Calculated net spin moment per atom, formation energy and volume per atom for crystals that contain zirconium

Take 10 crystals that contain zirconium. Their net spin moment per atom, formation energy and volume per atom were worked out with PBEsol in the unnamed code, and that is what the table shows. We didn't calculate the mean atomic mass. You can read it off the chemical formula.

```json
[
  {"crystal": "ZrVGe2", "structure": "P4/mmm", "net moment per atom (μB)": 0.12, "formation energy (eV/atom)": -0.26, "volume per atom (Å³)": 17.725, "mean atomic mass (u)": 71.9},
  {"crystal": "ErZrC2", "structure": "R-3m", "net moment per atom (μB)": 0.73, "formation energy (eV/atom)": -0.43, "volume per atom (Å³)": 13.584, "mean atomic mass (u)": 70.6},
  {"crystal": "ZrMn2", "structure": "P6_3/mmc", "net moment per atom (μB)": 0.32, "formation energy (eV/atom)": -0.23, "volume per atom (Å³)": 13.790, "mean atomic mass (u)": 67.0},
  {"crystal": "Zr2HfVN4", "structure": "Cmmm", "net moment per atom (μB)": 0.13, "formation energy (eV/atom)": -1.66, "volume per atom (Å³)": 11.016, "mean atomic mass (u)": 58.5},
  {"crystal": "ZrRuN2", "structure": "P4/mmm", "net moment per atom (μB)": 0.12, "formation energy (eV/atom)": -0.67, "volume per atom (Å³)": 10.760, "mean atomic mass (u)": 55.1},
  {"crystal": "ZrCrN2", "structure": "P-3m1", "net moment per atom (μB)": 0.57, "formation energy (eV/atom)": -0.96, "volume per atom (Å³)": 10.384, "mean atomic mass (u)": 42.8},
  {"crystal": "ZrVN2", "structure": "P-3m1", "net moment per atom (μB)": 0.05, "formation energy (eV/atom)": -1.23, "volume per atom (Å³)": 10.284, "mean atomic mass (u)": 42.5},
  {"crystal": "ZrCrCN", "structure": "P4/mmm", "net moment per atom (μB)": 0.53, "formation energy (eV/atom)": -0.70, "volume per atom (Å³)": 10.594, "mean atomic mass (u)": 42.3},
  {"crystal": "ZrTiV2O8", "structure": "P1", "net moment per atom (μB)": 0.17, "formation energy (eV/atom)": -2.81, "volume per atom (Å³)": 10.354, "mean atomic mass (u)": 30.7},
  {"crystal": "ZrTiV2O8", "structure": "Cm", "net moment per atom (μB)": 0.17, "formation energy (eV/atom)": -2.81, "volume per atom (Å³)": 12.247, "mean atomic mass (u)": 30.7}
]
```

There is a tendency here: where the mean atomic mass is higher, the formation energy is usually higher too. The tendency does not hold for every pair. Zr2HfVN4 has the higher mean atomic mass (58.5 u against 42.3 u for ZrCrCN), yet its formation energy of -1.66 eV/atom is lower than that of ZrCrCN, at -0.70 eV/atom. The mean formation energy is -1.75 eV/atom for the 5 crystals that contain vanadium and -0.60 eV/atom for all the rest.